The minimum direct gaps of 11 crystals that contain indium were calculated with LAK, using VASP 6.6.1, and are collected in the table. The calculations used structures previously relaxed with LDA. The column for mean atomic mass is derived from the formula and does not depend on the calculations.

```
crystal,mean atomic mass (u),minimum direct gap (eV)
AlInO3 (R3c),38.0,3.630
ScAlInN3 (C2/m),38.1,3.359
Y3InN4 (R-3m),54.7,2.020
Ga4InN5 (R3m),46.4,1.459
AlGa2InAs4 (Cm),72.6,1.426
Al2InSb2As (I-4m2),81.2,1.124
Sc6InN7 (Immm),34.5,1.075
Ga4InAs5 (R3m),76.8,1.062
AlIn5As6 (P3m1),87.6,1.000
GaIn2As3 (I-4m2),87.4,0.885
GaIn3As4 (P-43m),89.2,0.868
```

The minimum direct gap ranges from 0.868 eV for GaIn3As4 to 3.630 eV for AlInO3. The data show a tendency for the minimum direct gap to be smaller in crystals whose mean atomic mass is higher. The tendency does not hold for Y3InN4 relative to Sc6InN7: with 54.7 u against 34.5 u, Y3InN4 has the higher mean atomic mass, but its minimum direct gap of 2.020 eV is larger than that of Sc6InN7, 1.075 eV. Averaged over the 6 crystals that contain arsenic, the minimum direct gap is 1.061 eV. For the remaining crystals, the mean is 2.309 eV.